Calculated densities of states near the Fermi level for 8 crystals of two elements. Method: LDA (VWN). Code: FLEUR. Crystal structures: relaxed with PBEsol first. The values here were calculated on those. Mean atomic mass is not a calculated result. It follows from the formula.

| crystal | mean atomic mass (u) | DOS within 0.2 eV of the Fermi level (states/eV per atom) |
|---|---|---|
| YIr2 (cubic Laves) | 158 | 0.597 |
| IrTe2 (CdI2 type) | 149 | 0.577 |
| CaZn5 (P6/mmm) | 61 | 0.356 |
| PtGe (wurtzite) | 134 | 0.405 |
| NaAu2 (cubic Laves) | 139 | 0.233 |
| GePb (wurtzite) | 140 | 0.174 |
| Zn2Sb (P4/nmm) | 84 | 0.362 |
| TiZn3 (Cu3Au type) | 61 | 0.778 |

TiZn3 has the highest density of states near the Fermi level in the table, 0.778 states/eV per atom. GePb has the lowest, 0.174 states/eV per atom. Sorting by mean atomic mass says little about density of states near the Fermi level here.